Results for films that contain gold: density of states near the Fermi level, work function and surface energy

Here I collect 16 films that contain gold together with their density of states near the Fermi level, work function and surface energy. All values come from my own r2SCAN calculations in VASP.

```
crystal          crystal structure    film  DOS within 0.2 eV of the Fermi level (states/eV per atom)  work function (eV)  surface energy (J/m²)
Zr4AgAu(110)                P4/mmm   6.9 Å                                                       1.46                3.74                   1.82
V8Au(110)                   I4/mmm  12.5 Å                                                       1.25                4.66                   3.20
Nb8Au(110)                  I4/mmm   6.8 Å                                                       1.21                4.52                   2.66
AuW(110)                 CsCl type   9.0 Å                                                       1.11                5.04                   0.58
LaAu(010)                     Cmcm  11.4 Å                                                       0.95                2.76                   0.78
InAuO2(10-10)                 R-3m   3.8 Å                                                       0.85                5.79                   1.39
LaAu2(10-11)                P6/mmm   5.4 Å                                                       0.63                3.35                   0.81
BaAu5(10-10)                P6/mmm   8.0 Å                                                       0.61                4.38                   1.02
InAu3Sb2(110)               I4/mmm   5.6 Å                                                       0.55                4.51                   0.49
BaAu2Sn2(100)               P4/nmm   9.5 Å                                                       0.52                3.74                   0.65
SrAuSi3(100)                  I4mm   6.6 Å                                                       0.45                3.98                   0.79
AuSn4(001)                    Ccce   9.8 Å                                                       0.40                4.43                   0.44
AuSn(110)                   P4/mmm  19.5 Å                                                       0.39                4.36                   0.42
TlAuSe2(100)                 I-4m2   9.2 Å                                                       0.37                4.72                   0.01
AuPd2Te6(11-20)              P-31m  14.2 Å                                                       0.33                4.64                   0.27
Li2GaAu(110)                 F-43m   4.4 Å                                                       0.24                3.12                   0.76
```

Of the crystals in the table, Zr4AgAu(110) has the highest density of states near the Fermi level (1.46 states/eV per atom) and Li2GaAu(110) the lowest (0.24 states/eV per atom). Where the density of states near the Fermi level is higher, the surface energy is mostly higher as well. Compare AuW(110) and BaAu5(10-10). The density of states near the Fermi level is 1.11 states/eV per atom for AuW(110) and 0.61 states/eV per atom for BaAu5(10-10), the surface energy 0.58 J/m² and 1.02 J/m². Here the crystal with the higher density of states near the Fermi level has the lower surface energy, contrary to the trend. Of the crystals in the table, 3 contain tin. Their mean density of states near the Fermi level is 0.44 states/eV per atom, against 0.77 states/eV per atom for the remaining ones.